### Values of work function and density of states near the Fermi level for sheets that contain tellurium

The table lists the work function and density of states near the Fermi level of 7 sheets that contain tellurium, calculated with rev-vdW-DF2 in CP2K. All structures used here had previously been relaxed with PBE+D3(BJ).

```
crystal,form,work function (eV),DOS within 0.2 eV of the Fermi level (states/eV per atom)
NbTeSe,2 layers,4.44,0.98
NbWTe4,single layer,5.04,0.65
WMoTe4,2 layers,3.74,0.21
WTe2,3 layers,4.43,0.20
WMo3Te7Se,2 layers,4.42,0.30
MoTe2,single layer,4.48,0.26
Hf2Te2SeS,single layer,4.98,0.18
```

No clear relation between work function and density of states near the Fermi level emerges from the table. The work function hardly separates NbTeSe from MoTe2, at 4.44 eV and 4.48 eV, while the density of states near the Fermi level does, at 0.98 states/eV per atom and 0.26 states/eV per atom. A mean work function of 4.21 eV holds for the 3 crystals that contain molybdenum, and one of 4.72 eV for the others. At the extremes of work function stand NbWTe4 with 5.04 eV and WMoTe4 with 3.74 eV.